Crystals that contain oxygen: band gaps

We calculate the band gaps of 10 crystals that contain oxygen. We use WC and run the calculations in Quantum ESPRESSO. The table below shows the results. The crystal structures come from an earlier relaxation with PBEsol. The column of mean atomic mass needs no calculation. The formula determines it.

\begin{tabular}{lrrr}
\hline
crystal & structure & band gap (eV) & mean atomic mass (u) \\
\hline
HfSnPb2O6 & Amm2 & 2.304 & 81 \\
CuBiO2 & P2\_1/m & 0.729 & 76 \\
Hf3NbO8 & P-4m2 & 0.000 & 63 \\
ZrHfO4 & R-3m & 3.473 & 56 \\
Zr3HfO8 & Amm2 & 4.098 & 48 \\
HfSiO4 & P-6m2 & 4.929 & 45 \\
Sc2TaNbO8 & Immm & 2.261 & 41 \\
La2Si3N4O3 & P-42\_1m & 2.826 & 39 \\
KLaTi2O6 & Pmm2 & 1.853 & 37 \\
Al2MoO6 & P-31m & 1.681 & 27 \\
\hline
\end{tabular}

HfSiO4 has the largest band gap in the table, at 4.929 eV. Hf3NbO8 has the smallest, at 0.000 eV. The band gap neither rises nor falls in any clear way with the mean atomic mass here.